### Computed defect formation energy, outward shift of the neighbours and maximum shift of a host atom for point defects in crystals that contain nitrogen

The table below collects the defect formation energy, outward shift of the neighbours and maximum shift of a host atom for 9 point defects in crystals that contain nitrogen, computed with PBEsol in VASP 6.6.1.

| crystal | crystal structure | defect | defect formation energy (eV) | mean outward shift of neighbours (Å) | max. shift of a host atom (Å) |
|---|---|---|---|---|---|
| ScInN2 | R-3m | Sc-on-In antisite, cell of 28 atoms | −4.4 | −0.052 | 0.059 |
| AlGa2BN4 | Pm | Al-on-Ga antisite (site 2 of 2), cell of 32 atoms | −1.7 | −0.046 | 0.051 |
| Al2Ga3InP3N3 | P31m | Ga-on-Al antisite, cell of 36 atoms | 1.3 | 0.047 | 0.049 |
| Sc3In2N5 | C2/m | N vacancy (next to 3 In and 3 Sc), cell of 29 atoms | 2.3 | 0.039 | 0.139 |
| ZrNbN2 | P-6m2 | Nb vacancy, cell of 35 atoms | 3.7 | 0.114 | 0.132 |
| Sc3InN4 | P4/mmm | N vacancy (next to 6 Sc), cell of 31 atoms | 3.9 | 0.077 | 0.103 |
| Si3Ge2SnN8 | C2 | N vacancy (site 1 of 4), cell of 27 atoms | 4.0 | −0.016 | 0.166 |
| V3Ga3N8 | Pm | V vacancy (site 1 of 3), cell of 27 atoms | 8.1 | 0.383 | 1.157 |
| Si3Ge3N8 | Imm2 | Si vacancy (6-fold site), cell of 27 atoms | 8.8 | 0.390 | 0.665 |

Of all the crystals here, the V vacancy in V3Ga3N8 gives the largest maximum shift of a host atom, 1.157 Å, and the Ga-on-Al antisite in Al2Ga3InP3N3 the smallest maximum shift of a host atom, 0.049 Å. There's a trend here: go to a higher defect formation energy and the maximum shift of a host atom tends to be larger too. One exception is the Ga-on-Al antisite in Al2Ga3InP3N3 against the Sc-on-In antisite in ScInN2: the Ga-on-Al antisite in Al2Ga3InP3N3 has the higher defect formation energy (1.3 eV against −4.4 eV), yet its maximum shift of a host atom is smaller, 0.049 Å against 0.059 Å. If we take just the 4 crystals that contain indium, their maximum shift of a host atom averages 0.087 Å, against 0.434 Å for the other crystals. Energies of the defects are for atoms exchanged with the pure elements, and the defects are neutral.